### Calculated effective electron mass and band gap for crystals of three elements

Calculated values of the effective electron mass and band gap for 13 crystals of three elements are collected in the table. The calculations used optB88-vdW in SIESTA. Structures were not relaxed with the method used here but earlier, with r2SCAN. Mean atomic masses come straight from the formula, not from the calculations.

\begin{tabular}{lrrrr}
\hline
crystal & structure & electron mass (mₑ) & mean atomic mass (u) & band gap (eV) \\
\hline
MgZrO3 & P4mm & 0.44 & 32.71 & 2.4 \\
SnSiO4 & P2 & 0.58 & 35.13 & 2.7 \\
HfTi3O8 & P-42m & 1.94 & 37.51 & 2.5 \\
GaAlP2 & R3m & 0.35 & 39.66 & 1.6 \\
AgTcO4 & I4\_1/a & 1.07 & 44.81 & 1.5 \\
HfSn3O8 & P-42m & 0.24 & 55.22 & 1.8 \\
HfGeO3 & cubic perovskite & 0.29 & 59.82 & 1.5 \\
SrHfO3 & cubic perovskite & 0.47 & 62.82 & 3.7 \\
Ba3In2O6 & I4/mmm & 0.30 & 67.06 & 1.0 \\
HfSnO3 & cubic perovskite & 0.26 & 69.04 & 1.9 \\
GaAlSb2 & R3m & 0.03 & 85.06 & 0.4 \\
HfPbO3 & cubic perovskite & 0.28 & 86.74 & 2.5 \\
ZnCdTe2 & Cm & 0.07 & 108.25 & 0.8 \\
\hline
\end{tabular}

On the whole, the mean atomic mass is lower where the effective electron mass is larger. Against this tendency, AgTcO4 has a larger effective electron mass than MgZrO3 (1.07 mₑ against 0.44 mₑ) and still a higher mean atomic mass (44.81 u against 32.71 u).

The series HfGeO3 0.29 mₑ, HfSnO3 0.26 mₑ, HfPbO3 0.28 mₑ replaces one element by the next in its group, yet the effective electron mass rises at some steps and falls at others. The effective electron mass ranges from 0.03 mₑ for GaAlSb2 to 1.94 mₑ for HfTi3O8.